### A table of effective electron mass and band gap for crystals that contain tin

We calculated the effective electron mass and band gap of 16 crystals that contain tin with PBE+D3(BJ), using CP2K, and collected the results in the table. The structures used here come from an earlier relaxation with PBEsol, a different method. Unlike the other columns, the mean atomic mass comes from the chemical formula, not from the calculations. Band gaps from PBE+D3(BJ) usually fall short of measured values.

```json
[
  {"crystal": "Cs4SnPbCl12 (P4/mmm)", "electron mass (mₑ)": 0.66, "band gap (eV)": 1.78, "mean atomic mass (u)": 71.28},
  {"crystal": "Cs2SnCl6 (Fm-3m)", "electron mass (mₑ)": 0.56, "band gap (eV)": 2.65, "mean atomic mass (u)": 66.36},
  {"crystal": "ZnCdSn2O4 (Pmm2)", "electron mass (mₑ)": 0.41, "band gap (eV)": 1.20, "mean atomic mass (u)": 59.90},
  {"crystal": "Sn3N4 (P31c)", "electron mass (mₑ)": 0.12, "band gap (eV)": 0.50, "mean atomic mass (u)": 58.88},
  {"crystal": "Cd4SiSnO8 (I-4)", "electron mass (mₑ)": 0.23, "band gap (eV)": 1.05, "mean atomic mass (u)": 51.74},
  {"crystal": "KLaSn2O6 (P4/mmm)", "electron mass (mₑ)": 0.20, "band gap (eV)": 1.39, "mean atomic mass (u)": 51.14},
  {"crystal": "SnO2 (P6_3/mmc)", "electron mass (mₑ)": 0.26, "band gap (eV)": 1.60, "mean atomic mass (u)": 50.24},
  {"crystal": "SiSn3O8 (Pmm2)", "electron mass (mₑ)": 0.21, "band gap (eV)": 1.16, "mean atomic mass (u)": 42.68},
  {"crystal": "Zn4SiSnO8 (I-4)", "electron mass (mₑ)": 0.27, "band gap (eV)": 1.87, "mean atomic mass (u)": 38.31},
  {"crystal": "Zn2SiSnO6 (R3)", "electron mass (mₑ)": 0.25, "band gap (eV)": 2.33, "mean atomic mass (u)": 37.35},
  {"crystal": "Li2Sn2O5 (Ccc2)", "electron mass (mₑ)": 0.43, "band gap (eV)": 2.01, "mean atomic mass (u)": 36.81},
  {"crystal": "Si2Ge3SnN8 (Pm)", "electron mass (mₑ)": 0.31, "band gap (eV)": 2.34, "mean atomic mass (u)": 36.06},
  {"crystal": "SnSiO4 (C2)", "electron mass (mₑ)": 0.61, "band gap (eV)": 3.15, "mean atomic mass (u)": 35.13},
  {"crystal": "CaLiSnHO4 (P2_1)", "electron mass (mₑ)": 0.46, "band gap (eV)": 2.81, "mean atomic mass (u)": 28.84},
  {"crystal": "Si5SnC6 (R3)", "electron mass (mₑ)": 0.36, "band gap (eV)": 2.56, "mean atomic mass (u)": 27.60},
  {"crystal": "Mg4SiSnO8 (I-4)", "electron mass (mₑ)": 0.37, "band gap (eV)": 2.90, "mean atomic mass (u)": 26.57}
]
```

In most cases a crystal with a larger band gap than another also has a larger effective electron mass. Not every pair follows this. For Zn2SiSnO6 and ZnCdSn2O4 the band gap is 2.33 eV and 1.20 eV, and the effective electron mass is 0.25 mₑ and 0.41 mₑ, so Zn2SiSnO6 has the larger band gap but the smaller effective electron mass.